The table below lists the calculated formation energy, density and volume per atom of 12 crystals of space group Pmn2_1, obtained with PBE in the unnamed plane-wave code. Unlike the other columns, the mean atomic mass comes from the chemical formula, not from the calculations.

| crystal | mean atomic mass (u) | formation energy (eV/atom) | density (g/cm³) | volume per atom (Å³) |
|---|---|---|---|---|
| CuAgAs2Se2 | 79.87 | −0.0926 | 5.474 | 24.2 |
| SrIr2PbO6 | 77.53 | −1.1676 | 10.132 | 12.7 |
| Ni2SiAs | 55.10 | −0.3506 | 6.885 | 13.3 |
| AlNi2As | 54.82 | −0.4100 | 6.721 | 13.5 |
| GaInN2 | 53.14 | −0.1136 | 6.407 | 13.8 |
| ZrVCo2Si2 | 52.70 | −0.6918 | 6.503 | 13.5 |
| TiWO4 | 49.28 | −2.4125 | 7.410 | 11.0 |
| SrTi2PbO6 | 48.65 | −2.7074 | 6.552 | 12.3 |
| TiVCo2Si2 | 45.47 | −0.7025 | 6.031 | 12.5 |
| VWO5 | 44.97 | −2.1990 | 5.638 | 13.2 |
| ScCuS2 | 43.16 | −1.1182 | 3.400 | 21.1 |
| MgCoO2 | 28.81 | −1.6060 | 3.966 | 12.1 |

If the rows are compared pairwise, the one with the higher formation energy usually also has the larger volume per atom. Against the tendency, Ni2SiAs combines a higher formation energy than ScCuS2 (−0.3506 eV/atom against −1.1182 eV/atom) with a volume per atom that is smaller (13.3 Å³ against 21.1 Å³).